A table of computed densities of states near the Fermi level for crystals of space group P3m1

The table lists 8 crystals of space group P3m1 with their densities of states near the Fermi level. We calculated these values with vdW-DF-cx, using VASP. Structural relaxation preceded these calculations and used PBEsol. The mean atomic mass column requires no calculation. The formula alone determines it.

```
crystal,DOS within 0.2 eV of the Fermi level (states/eV per atom),mean atomic mass (u)
MnFeCo,1.401,57
MnFeNi,1.321,56
MnCr2CoGe2,0.881,61
MnCoMo2Ge2,0.652,75
MnFe2CoGe2,0.621,62
MnCoRu2Ge2,0.474,77
Al3AsN2,0.190,31
Si4GeC,0.138,33
```

No systematic dependence of the density of states near the Fermi level on the mean atomic mass appears in these data. For the 3 crystals that contain iron, the density of states near the Fermi level averages 1.114 states/eV per atom. For the others, it averages 0.467 states/eV per atom.